# Table of band gaps for crystals of space group Pbcm

Below, the band gaps are listed for 7 crystals of space group Pbcm. These values were obtained from calculations with r2SCAN in GPAW. The column with the mean atomic mass is given by the formula alone and is not a calculated result. Calculations of this kind do not show whether all of these crystals can be made, and some of them exist only on paper.

| crystal | band gap (eV) | mean atomic mass (u) |
|---|---|---|
| CsAsO2 | 4.24 | 60.0 |
| KSeCN | 4.06 | 36.0 |
| KCSN | 4.50 | 24.3 |
| FeGePb | 0.00 | 111.9 |
| KTeCN | 3.18 | 48.2 |
| RbAsO2 | 4.28 | 48.1 |
| BiOF | 3.65 | 81.3 |

The band gap ranges from 0.00 eV for FeGePb to 4.50 eV for KCSN. A tendency can be seen for the band gap to be smaller where the mean atomic mass is higher. An exception is seen with CsAsO2 and KSeCN: CsAsO2 has the higher mean atomic mass (60.0 u against 36.0 u), yet its band gap (4.24 eV) is larger than that of KSeCN (4.06 eV).